## Films with (11-20) faces that contain tellurium: minimum direct gap, mean nearest-neighbour distance and ionisation energy

The following table gives calculated minimum direct gap, mean nearest-neighbour distance and ionisation energy for 20 films with (11-20) faces that contain tellurium. The calculations used PBEsol and were carried out with VASP 6.6.1.

| crystal | crystal structure | film | minimum direct gap (eV) | mean nearest-neighbour distance (Å) | ionisation energy (eV) |
|---|---|---|---|---|---|
| Zn2TeSe(11-20) | P3m1 | 4.1 Å | 2.73 | 2.4188 | 5.8 |
| Mg4TeS3(11-20) | P3m1 | 4.2 Å | 2.61 | 2.4441 | 5.8 |
| MgTe(11-20) | wurtzite | 20.5 Å | 2.51 | 2.7635 | 5.9 |
| Mg5Zn5Te4Se6(11-20) | – | 10 Å, Te at the surface | 2.21 | 2.4939 | 5.7 |
| Cd2TeSe(11-20) | P3m1 | 4.4 Å | 2.20 | 2.6140 | 5.7 |
| MgZnTe2(11-20) | P3m1 | 11.0 Å | 2.08 | 2.6441 | 5.5 |
| Zn4HgTe5(11-20) | R3m | 4.4 Å | 2.01 | 2.5793 | 5.3 |
| MgCd2Te2Se(11-20) | P3m1 | 6.7 Å | 1.80 | 2.6622 | 5.5 |
| CaPbTe2(11-20) | – | 9 Å, Te at the surface | 1.68 | 3.0482 | 4.7 |
| CdHgTeS(11-20) | R3m | 4.4 Å | 1.56 | 2.5381 | 5.5 |
| ZnAlSbTe(11-20) | R3m | 8.7 Å | 1.56 | 2.6182 | 5.0 |
| CdHg2Te3(11-20) | P3m1 | 4.6 Å | 1.49 | 2.7439 | 5.1 |
| MgZnHgTe3(11-20) | P3m1 | 9.0 Å | 1.44 | 2.6825 | 5.3 |
| SnPb4TeS4(11-20) | R3m | 4.2 Å | 1.40 | 2.7038 | 4.6 |
| Zn2HgTe3(11-20) | P3m1 | 6.6 Å | 1.36 | 2.6235 | 5.1 |
| LiSbTe2(11-20) | R-3m | 8.5 Å | 0.95 | 2.7797 | 4.7 |
| Al2TeC(11-20) | R3m | 7.3 Å | 0.87 | 2.0897 | 4.7 |
| GaAgTeSe(11-20) | P3m1 | 9.6 Å | 0.86 | 2.5199 | 5.3 |
| Sn3Te2Se(11-20) | P-3m1 | 8.7 Å | 0.56 | 2.8671 | 4.5 |
| Mg5TeS4(11-20) | R-3m | 5.7 Å | 0.17 | 2.5609 | 4.3 |

Crystals with a higher ionisation energy tend to have a larger minimum direct gap as well, although the relation is not strict. The tendency does not hold for GaAgTeSe(11-20) and CaPbTe2(11-20). Although the ionisation energy of GaAgTeSe(11-20) is higher (5.3 eV compared with 4.7 eV), its minimum direct gap, 0.86 eV, is smaller than that of CaPbTe2(11-20), 1.68 eV. The minimum direct gap ranges from 0.17 eV for Mg5TeS4(11-20) to 2.73 eV for Zn2TeSe(11-20).